**How crystals of two elements compare in volume per atom, c-axis product of resistivity and mean free path and density**

None of the numbers below were measured. The volume per atom, c-axis product of resistivity and mean free path and density of these 9 crystals of two elements were calculated with PBE in VASP. The average atomic mass comes from the chemical formula rather than from the calculations.

```
crystal          mean atomic mass (u)  volume per atom (Å³)  c-axis product of resistivity and mean free path (×10⁻¹⁶ Ω m²)  density (g/cm³)
Au2Pt (I4/mmm)                 196.34                 17.07                                                          11.435           19.101
AuPd (P4/mmm)                  151.69                 16.55                                                          12.729           15.221
IrRu (P-3m1)                   146.64                 14.15                                                           5.863           17.204
CoAu (P4/mmm)                  127.95                 14.59                                                           7.159           14.566
Pt2Ge3 (P-3m1)                 121.61                 18.39                                                          12.542           10.984
NiAg3 (I4/mmm)                  95.58                 16.01                                                           9.840            9.915
TiGa2 (P6/mmm)                  62.44                 15.97                                                           9.415            6.491
LiAg (I4_1/amd)                 57.41                 16.44                                                           8.560            5.798
TiCu (P3m1)                     55.71                 14.73                                                          11.566            6.280
```

Of all the crystals here, AuPd has the largest c-axis product of resistivity and mean free path (12.729 ×10⁻¹⁶ Ω m²) and IrRu the smallest (5.863 ×10⁻¹⁶ Ω m²). Crystals with a larger volume per atom tend to have a larger c-axis product of resistivity and mean free path as well, though not in every case. Not every crystal fits. LiAg has a volume per atom of 16.44 Å³ and TiCu one of 14.73 Å³, so the volume per atom of LiAg is larger. Yet the c-axis product of resistivity and mean free path of LiAg is smaller: 8.560 ×10⁻¹⁶ Ω m² against 11.566 ×10⁻¹⁶ Ω m². With 16.55 Å³ and 16.44 Å³, AuPd and LiAg are almost twins in volume per atom. Their c-axis product of resistivity and mean free path is another matter: 12.729 ×10⁻¹⁶ Ω m² for AuPd, 8.560 ×10⁻¹⁶ Ω m² for LiAg.

PBE usually gives volumes slightly larger than measured ones, and therefore densities that are slightly too low.